### Calculated volume per atom, longitudinal speed of sound, elastic constant C12 and minimum optical phonon frequency of crystals that contain gallium

For 12 crystals that contain gallium, the volume per atom, longitudinal speed of sound, elastic constant C12 and minimum optical phonon frequency are given in the following table. The values were obtained from calculations with PBEsol in the unnamed code.

```
crystal        structure  volume per atom (Å³)  longitudinal speed of sound (km/s)  C12 (GPa)  min. optical phonon at Γ (cm⁻¹)
GaAuSnS4             I-4                 22.89                                 3.3       22.8                               26
Sr2CaGa3Sn3H3         R3                 20.71                                 4.1       31.9                               70
ThGaSi             I-4m2                 20.79                                 4.5       85.2                               87
Ga2CuPSe2          I-4m2                 21.01                                 4.9       34.6                               60
GaRe3              Pm-3n                 14.46                                 5.0      199.0                               59
GaIn2P3             P3m1                 23.62                                 5.1       45.1                               49
CaGaAsO           P6_3mc                 18.59                                 5.1       51.5                               55
AlGa5As5P           P3m1                 22.24                                 5.2       47.0                               38
Sc6Ga2O            Fm-3m                 18.02                                 5.9       61.1                               82
YGaIn2O6           P-6m2                 13.07                                 6.0      162.8                              -55
GaCuO2          P6_3/mmc                 10.90                                 6.3       87.0                               52
NbMnGaCo           F-43m                 12.66                                 6.4      162.6                              207
```

The volume per atom ranges from 10.90 Å³ for GaCuO2 to 23.62 Å³ for GaIn2P3. In general, the elastic constant C12 tends to be lower where the volume per atom is larger. This is a tendency, not a strict rule. An exception to this tendency is formed by GaRe3 and GaCuO2. The volume per atom of GaRe3 is larger (14.46 Å³ against 10.90 Å³), yet its elastic constant C12 (199.0 GPa) is higher than that of GaCuO2 (87.0 GPa). A mean volume per atom of 22.29 Å³ is found for the 3 crystals that contain phosphorus, and one of 16.90 Å³ for all the others. In the table of phonon frequencies, a negative value is used to stand for an imaginary frequency. Such a frequency indicates that the structure is not stable in this form.